Here I collect 13 germanium-doped crystals and give their distance to the site's neighbours and substitution energy, each calculated with PET-OMat-S using UPET 0.3.1.

```
crystal     crystal structure                                                               defect  mean distance to neighbours (Å)  substitution energy (eV)
Sc3InN                  Pm-3m                                           Ge-doped, cell of 35 atoms                             3.12                     -0.22
ThGa2                I4_1/amd  Ge-doped, +1.6% biaxial strain in the (001) plane, cell of 30 atoms                             2.49                      0.15
Ga3In5Ir4               P-43m                                           Ge-doped, cell of 24 atoms                             2.63                      0.21
Al3Ru2                 I4/mmm                                           Ge-doped, cell of 25 atoms                             2.80                      0.31
ZnSb                     Pbca                                           Ge-doped, cell of 32 atoms                             2.59                      0.53
In2BiSb                     –                                    Ge-doped, sheet, cell of 24 atoms                             2.95                      0.62
AlGa2InS6                  R3                                           Ge-doped, cell of 30 atoms                             2.57                      1.07
AlIn5As2P4                 Cm                                           Ge-doped, cell of 36 atoms                             2.58                      1.28
Mg3P2                    Ia-3                                           Ge-doped, cell of 40 atoms                             2.62                      2.17
AlN                         –                                    Ge-doped, sheet, cell of 32 atoms                             1.79                      2.28
SiO2                   P3_221                                           Ge-doped, cell of 27 atoms                             1.75                      3.68
AlGaO3                     Cm                                           Ge-doped, cell of 30 atoms                             1.97                      4.74
BeS               zinc blende                                           Ge-doped, cell of 54 atoms                             2.29                      5.53
```

I find the highest substitution energy for Ge-doped BeS, 5.53 eV, and the lowest for Ge-doped Sc3InN, -0.22 eV. Crystals with a higher substitution energy mostly have a smaller distance to the site's neighbours.

The tendency does not hold for Ge-doped In2BiSb and Ge-doped ThGa2. The substitution energy of Ge-doped In2BiSb is 0.62 eV and that of Ge-doped ThGa2 is 0.15 eV, but the distance to the site's neighbours of Ge-doped In2BiSb, 2.95 Å, is larger than the 2.49 Å of Ge-doped ThGa2. Comparing Ge-doped Mg3P2 with Ge-doped AlGa2InS6 gives another exception. With 2.17 eV against 1.07 eV, the substitution energy of Ge-doped Mg3P2 is higher, whereas its distance to the site's neighbours is larger: 2.62 Å against 2.57 Å. Averaged over the 5 crystals that contain indium, the substitution energy is 0.59 eV, compared with 2.42 eV for the remaining crystals. The defect energies assume that atoms are exchanged with the pure elements, and the defects carry no charge.